Using the unnamed code, I obtained the shortest interatomic distance and band gap of 9 crystals that contain indium at the r2SCAN level. These calculated values are listed in the table. The mean atomic mass column requires no calculation, as it is determined by the formula of each crystal.

| crystal | shortest distance (Å) | band gap (eV) | mean atomic mass (u) |
|---|---|---|---|
| InGaZnO4 (R3m) | 1.912 | 1.77 | 44.85 |
| Rb2InAgF6 (Fm-3m) | 2.073 | 2.35 | 50.76 |
| CuInS2 (chalcopyrite) | 2.311 | 0.36 | 60.62 |
| InP (wurtzite) | 2.556 | 1.09 | 72.90 |
| InP (zinc blende) | 2.558 | 1.03 | 72.90 |
| InAs (zinc blende) | 2.646 | 0.08 | 94.87 |
| InSb (wurtzite) | 2.837 | 0.05 | 118.29 |
| InBi (zinc blende) | 2.927 | 0.00 | 161.90 |
| InSb (rock salt) | 3.044 | 0.00 | 118.29 |

On the whole, the shortest interatomic distance falls as the band gap rises: where the band gap is larger, the shortest interatomic distance is mostly smaller. An exception is Rb2InAgF6: its band gap of 2.35 eV is larger than that of InGaZnO4 (1.77 eV), but its shortest interatomic distance is larger, 2.073 Å compared with 1.912 Å.